Calculated mean nearest-neighbour distance, surface energy and work function for films that contain thorium

We calculated mean nearest-neighbour distance, surface energy and work function for 14 films that contain thorium with r2SCAN, using the unnamed code. The table gives the results.

```
crystal        crystal structure    film  mean nearest-neighbour distance (Å)  surface energy (J/m²)  work function (eV)
Th2Ga(100)                I4/mcm  11.2 Å                                 3.06                  1.544               2.800
ThGe2(100)                  Cmmm   8.0 Å                                 2.73                  1.115               4.095
ThN(001)               rock salt  12.8 Å                                 2.51                  1.299               2.049
ThAg2(11-20)              P6/mmm   4.8 Å                                 3.08                  1.259               3.831
ThSb(001)              rock salt  18.9 Å                                 3.14                  0.652               3.394
ThSbTe(100)               P4/nmm   6.6 Å                                 3.14                  0.838               3.655
ThSb2(100)                P4/nmm   6.5 Å                                 3.12                  1.104               4.105
ThPd(001)                   Pnma   5.8 Å                                 2.83                  1.428               2.915
ThNi2P2(100)              P4/nmm   4.1 Å                                 2.35                  1.164               4.014
ThRh2Si2(100)             I4/mmm   6.1 Å                                 2.50                  1.986               4.106
ThB6(311)                  Pm-3m   6.2 Å                                 1.81                  2.244               4.292
ThHg2(11-20)            P6_3/mmc   9.7 Å                                 3.01                  1.171               4.104
ThRu2Ge2(100)             I4/mmm   4.2 Å                                 2.51                  1.760               4.406
ThGa4Co(110)                Cmcm   8.0 Å                                 2.52                  1.407               3.747
```

The surface energy ranges from 0.652 J/m² for ThSb(001) to 2.244 J/m² for ThB6(311). In most cases, the surface energy decreases as the mean nearest-neighbour distance increases. Against this tendency, Th2Ga(100) has a larger mean nearest-neighbour distance than ThNi2P2(100) (3.06 Å against 2.35 Å) and still a higher surface energy (1.544 J/m² against 1.164 J/m²). Of the crystals listed, 3 contain antimony. Their mean surface energy is 0.865 J/m², compared with 1.489 J/m² for the others. Similar mean nearest-neighbour distance does not mean similar surface energy: ThN(001) and ThRh2Si2(100) have 2.51 Å and 2.50 Å, but 1.299 J/m² and 1.986 J/m².